The gap between filled and empty levels and maximum atomic spin moment listed here for 6 boron-doped crystals that contain oxygen are calculated values (HSE06@PBE, GPAW 26.7.0). Before the property calculations, each structure was relaxed with PBEsol.

```
crystal	crystal structure	defect	gap between filled and empty levels (eV)	max. spin moment of an atom (μB)
ZrHfSi2O8	I-4m2	B-doped, cell of 48 atoms	0.9	0.13
LaCO	C2/m	B-doped, cell of 24 atoms	1.6	0.13
SiO2	P4_12_12	B-doped, cell of 24 atoms	0.9	0.14
GeO2	P3_121	B-doped, cell of 27 atoms	1.0	0.14
Si3GeO8	P-4	B-doped, cell of 24 atoms	2.0	0.27
CaSiO3	P-1	B-doped, cell of 30 atoms	2.2	0.30
```

A larger gap between filled and empty levels generally goes with a larger maximum atomic spin moment here, though not in every case. An exception: B-doped LaCO has a larger gap between filled and empty levels than B-doped SiO2 (1.6 eV against 0.9 eV), yet its maximum atomic spin moment is smaller (0.13 μB against 0.14 μB).